The minimum direct gap, formation energy and mean nearest-neighbour distance of crystals that contain sulfur

Listed below are 9 crystals that contain sulfur together with their minimum direct gap, formation energy and mean nearest-neighbour distance, as calculated with r2SCAN using VASP 6.6.1.

```
crystal       structure  minimum direct gap (eV)  formation energy (eV/atom)  mean nearest-neighbour distance (Å)
CdAg2HgAs2S6         P1                    1.724                       -0.29                                 2.35
CuBSeS              P-4                    1.841                       -0.31                                 2.08
MoSnS4              I-4                    0.258                       -0.40                                 2.28
HgPb5Se2S4        P-6m2                    1.421                       -0.46                                 2.84
SnPb2SeS2          Imm2                    0.215                       -0.59                                 2.95
Cd4Te2SeS          Pmm2                    0.912                       -0.64                                 2.66
Cd2SO            P4/mmm                    1.478                       -0.79                                 2.53
KTaS3               R3m                    1.997                       -1.20                                 2.50
SrSO3            P2_1/m                    4.993                       -2.41                                 1.75
```

The mean nearest-neighbour distance and the minimum direct gap tend to move in opposite directions: where the mean nearest-neighbour distance is larger, the minimum direct gap is mostly smaller. The trend does not hold for Cd2SO and MoSnS4. Although the mean nearest-neighbour distance of Cd2SO is larger, at 2.53 Å compared with 2.28 Å, its minimum direct gap is larger: 1.478 eV against 0.258 eV. Of all entries, SnPb2SeS2 shows the largest mean nearest-neighbour distance and SrSO3 the smallest, with values of 2.95 Å and 1.75 Å.